Table of density of states near the Fermi level, change in volume per atom and substitution energy for oxygen-doped crystals

This table gives the density of states near the Fermi level, change in volume per atom and substitution energy of 14 oxygen-doped crystals. The values come from LDA calculations run in VASP 6.6.1.

| crystal | crystal structure | defect | DOS within 0.4 eV of the Fermi level (states/eV per atom) | change in volume (%) | substitution energy (eV) |
|---|---|---|---|---|---|
| Ag2F | CdI2 type | O-doped, cell of 27 atoms | 0.117 | -0.5 | 1.7 |
| KWN2F | P4/mmm | O-doped, cell of 30 atoms | 0.267 | -0.3 | -0.9 |
| WMoC2 | P-3m1 | O-doped, cell of 36 atoms | 0.265 | -0.2 | -3.1 |
| TaNb2CN2 | C2 | O-doped, +2.4% biaxial strain in the (100) plane, cell of 24 atoms | 0.289 | 0.0 | -4.2 |
| ZrTiN2 | R-3m | O-doped, cell of 32 atoms | 0.362 | 0.1 | -1.8 |
| HfWN | P31m | O-doped, cell of 27 atoms | 0.336 | 0.1 | -0.3 |
| HfTaN2 | P-6m2 | O-doped, cell of 36 atoms | 0.316 | 0.1 | -1.0 |
| TaNbVN3 | P3m1 | O-doped, cell of 24 atoms | 0.153 | 0.2 | -1.2 |
| NbW2C2N | P3m1 | O-doped, cell of 24 atoms | 0.149 | 0.2 | -1.0 |
| WMo3N4 | P-6m2 | O-doped, cell of 32 atoms | 0.428 | 0.3 | -0.4 |
| Nb3B2 | P4/mbm | O-doped, cell of 30 atoms | 0.333 | 0.3 | -0.8 |
| Ti2Nb2CN3 | I4/mmm | O-doped, cell of 32 atoms | 0.427 | 0.3 | -1.6 |
| ScB2 | P6/mmm | O-doped, cell of 24 atoms | 0.259 | 0.3 | -1.2 |
| MgB2 | P6/mmm | O-doped, cell of 24 atoms | 0.211 | 3.7 | -1.9 |

- O-doped Ag2F has the highest substitution energy, with 1.7 eV. O-doped TaNb2CN2 has the lowest, with -4.2 eV.
- In this table, the substitution energy does not follow the change in volume per atom in any clear way.
- Split the table by whether the crystals contain carbon. The 4 that do have a mean substitution energy of -2.5 eV. The others average -0.8 eV.

All defects are neutral. Their energies refer to atoms exchanged with the pure elements.